The table below gives the elastic constant C33, elastic constant C13 and bulk modulus of 11 crystals of space group P-6m2 that contain nickel. I calculated all values with PET-OMat-S in UPET 0.3.1.

```
crystal	C33 (GPa)	C13 (GPa)	bulk modulus (GPa)
Fe5Ni	337.2	37	131.5
FeNiTeSe	100.7	56	73.2
Al2NiAg	205.6	63	96.3
Ni7Sn4	238.6	65	136.9
Lu2NiSi3	113.4	66	98.6
Al2Ni7Sn2	261.0	70	144.3
CdNi2Cu2Ge	243.9	71	131.9
Al2Ni7Ge2	280.3	76	158.1
Al2Ni7Si2	286.8	84	170.8
Ni2BiAs	133.7	93	106.5
Co2NiIr	353.4	112	203.0
```

Of the crystals in the table, Co2NiIr has the highest bulk modulus (203.0 GPa) and FeNiTeSe the lowest (73.2 GPa). As a tendency, the elastic constant C33 and the bulk modulus rise together: the crystals whose elastic constant C33 is higher are mostly those whose bulk modulus is higher. Compared with Al2Ni7Sn2, Fe5Ni has a higher elastic constant C33, 337.2 GPa against 261.0 GPa. Its bulk modulus, however, is lower: 131.5 GPa for Fe5Ni and 144.3 GPa for Al2Ni7Sn2.